Each of the 10 point defects in crystals that contain cadmium in the table was calculated with PBE in Quantum ESPRESSO, and the columns give the outward shift of the neighbours, defect formation energy and maximum shift of a host atom that came out.

```
crystal     crystal structure                                                                defect  mean outward shift of neighbours (Å)  defect formation energy (eV)  max. shift of a host atom (Å)
BaAlCdSi2                P3m1                  Si vacancy (next to 1 Al and 3 Cd), cell of 29 atoms                                -0.133                         -0.11                           0.22
Zn4CdTeS4                 R3m                      Te-on-S antisite (site 4 of 4), cell of 30 atoms                                 0.215                          0.69                           0.28
Li4In2CdPd                R3m                                          Cd vacancy, cell of 31 atoms                                -0.030                          0.94                           0.18
Cd2SeS                   R-3m                                           S vacancy, cell of 27 atoms                                 0.233                          1.59                           0.25
BaCd2Sb2                P-3m1                                          Cd vacancy, cell of 29 atoms                                -0.039                          1.65                           0.11
Cd4Te2SeS                P3m1                            Te vacancy (site 1 of 2), cell of 31 atoms                                -0.231                          2.30                           0.82
Cd3Te2Se               P6_3mc                                          Se vacancy, cell of 35 atoms                                 0.039                          2.39                           0.87
Cs4CdHgTe2               R-3m  Te vacancy, −2% biaxial strain in the (0001) plane, cell of 31 atoms                                 0.024                          2.97                           0.18
In2CdO4                spinel                                           O vacancy, cell of 27 atoms                                -0.077                          3.50                           0.35
Zn2CdS3                  P3m1                            Zn vacancy (site 2 of 4), cell of 35 atoms                                 0.027                          4.15                           0.09
```

Among these crystals, the Si vacancy in BaAlCdSi2 has the lowest defect formation energy, -0.11 eV, while the Zn vacancy in Zn2CdS3 has the highest defect formation energy, 4.15 eV. Knowing the defect formation energy of a crystal in this table tells you little about its maximum shift of a host atom. The defect energies are for neutral defects, with atoms exchanged with the pure elements.